The table lists 9 point defects in crystals that contain carbon. For each crystal it gives the maximum gap near the Fermi level, maximum shift of a host atom and outward shift of the neighbours. All values were calculated with PBE in GPAW.

\begin{tabular}{lrrrrr}
\hline
crystal & crystal structure & defect & max. gap near the Fermi level (eV) & max. shift of a host atom (Å) & mean outward shift of neighbours (Å) \\
\hline
Si4SnC5 & Imm2 & Si-on-C antisite (next to 3 Si), cell of 30 atoms & 0.52 & 0.270 & 0.257 \\
Si5SnC6 & P3m1 & C-on-Si antisite (site 1 of 5), cell of 36 atoms & 0.73 & 0.231 & -0.229 \\
PbCO4 & I4\_1md & Pb vacancy, cell of 23 atoms & 0.35 & 0.737 & 0.398 \\
SiC4 & R3m & C vacancy (site 7 of 8), cell of 39 atoms & 0.25 & 0.121 & 0.063 \\
SiC & P6\_3mc & Si-on-C antisite (site 1 of 2), +3.6\% biaxial strain in the (0001) plane, cell of 32 atoms & 0.84 & 0.267 & 0.217 \\
GeC3 & P-4m2 & Ge vacancy, cell of 31 atoms & 1.22 & 0.409 & -0.215 \\
TiSiC2 & R3m & C-on-Si antisite, cell of 28 atoms & 1.11 & 0.254 & -0.254 \\
SnC & wurtzite & Sn-on-C antisite, cell of 36 atoms & 0.36 & 0.409 & 0.361 \\
SiSnC2 & P3m1 & C-on-Si antisite (site 1 of 3), cell of 36 atoms & 1.00 & 0.248 & -0.243 \\
\hline
\end{tabular}

The outward shift of the neighbours mostly falls as the maximum gap near the Fermi level grows. A few crystals may break this pattern. Compare the Si-on-C antisite in Si4SnC5 with the C vacancy in SiC4. The maximum gap near the Fermi level is larger for the Si-on-C antisite in Si4SnC5, at 0.52 eV against 0.25 eV. The outward shift of the neighbours of the Si-on-C antisite in Si4SnC5, 0.257 Å, is nevertheless larger than that of the C vacancy in SiC4, 0.063 Å. The Ge vacancy in GeC3 and the C-on-Si antisite in SiSnC2 are also an exception. The Ge vacancy in GeC3 has the larger maximum gap near the Fermi level, with 1.22 eV against 1.00 eV. Yet its outward shift of the neighbours is larger, with -0.215 Å against -0.243 Å. The maximum gap near the Fermi level ranges from 0.25 eV to 1.22 eV. The low end is the C vacancy in SiC4. The high end is the Ge vacancy in GeC3.